# Calculated formation energy and product of resistivity and mean free path for crystals of space group I4/mmm

For 9 crystals of space group I4/mmm, formation energy and product of resistivity and mean free path were calculated with PBEsol using the unnamed code. The results are listed below.

| crystal | formation energy (eV/atom) | resistivity × mean free path (×10⁻¹⁶ Ω m²) |
|---|---|---|
| LaN2 | -0.99 | 8.56 |
| RbO2 | -0.83 | 13.44 |
| TiTaGe | -0.52 | 13.68 |
| Ta2PtRu | -0.48 | 7.94 |
| LiMg2P2 | -0.38 | 18.87 |
| TiAl2Mo | -0.32 | 10.40 |
| LaC2 | -0.14 | 12.18 |
| LiHf2 | 0.16 | 16.24 |
| TaGe3 | 0.18 | 7.34 |

The highest formation energy in the table belongs to TaGe3 at 0.18 eV/atom, the lowest to LaN2 at -0.99 eV/atom. The data show no consistent pattern between product of resistivity and mean free path and formation energy.